## Computed minimum direct gap and ionisation energy of selected films that contain aluminium

Calculated values of minimum direct gap and ionisation energy are given below for 14 films that contain aluminium. All were obtained with PBEsol in CP2K. The crystal structures had been relaxed beforehand with PBE.

```
crystal	crystal structure	film	minimum direct gap (eV)	ionisation energy (eV)
Sc4AlInN6(010)	Cmmm	13.4 Å	0.352	3.873
AlGa4As5(100)	I-4	18.2 Å	0.896	4.328
ScAlGaN3(11-20)	P3m1	6.1 Å	0.825	4.439
Al3GaPN3(11-20)	P3m1	4.9 Å	1.629	5.136
InAlN2(110)	I-42d	6.7 Å	1.223	5.303
Al3Ga2As3P2(100)	Imm2	6.0 Å	0.602	5.434
AlIn4P5(11-20)	R3m	8.3 Å	1.409	5.513
GaAlN2(100)	Pca2_1	13.7 Å	2.214	5.785
Ga3AlN4(11-20)	P3m1	8.0 Å	1.736	5.827
AlN(11-20)	wurtzite	6.3 Å	2.698	5.961
YAlO3(11-20)	R-3c	5.3 Å	3.921	6.318
KAlMo2O8(10-10)	P-3m1	4.9 Å	0.727	6.337
Al2O3(100)	C2/m	5.8 Å	4.102	6.999
ScAlO3(100)	C2/m	10.6 Å	3.552	7.368
```

- The ionisation energy and the minimum direct gap tend to rise together, with a higher ionisation energy usually accompanied by a larger minimum direct gap.
- An exception is seen for KAlMo2O8(10-10) and Al3GaPN3(11-20): KAlMo2O8(10-10) has the higher ionisation energy of the two (6.337 eV against 5.136 eV), yet its minimum direct gap is smaller (0.727 eV against 1.629 eV).
- Although the ionisation energy is almost equal for YAlO3(11-20) and KAlMo2O8(10-10) (6.318 eV against 6.337 eV), the minimum direct gap differs clearly, at 3.921 eV and 0.727 eV.
- For ScAlO3(100), an ionisation energy of 7.368 eV is obtained, the highest in the table. The lowest, 3.873 eV, is obtained for Sc4AlInN6(010).
- Among the 4 crystals that contain oxygen, the ionisation energy averages 6.755 eV, against 5.160 eV among the others.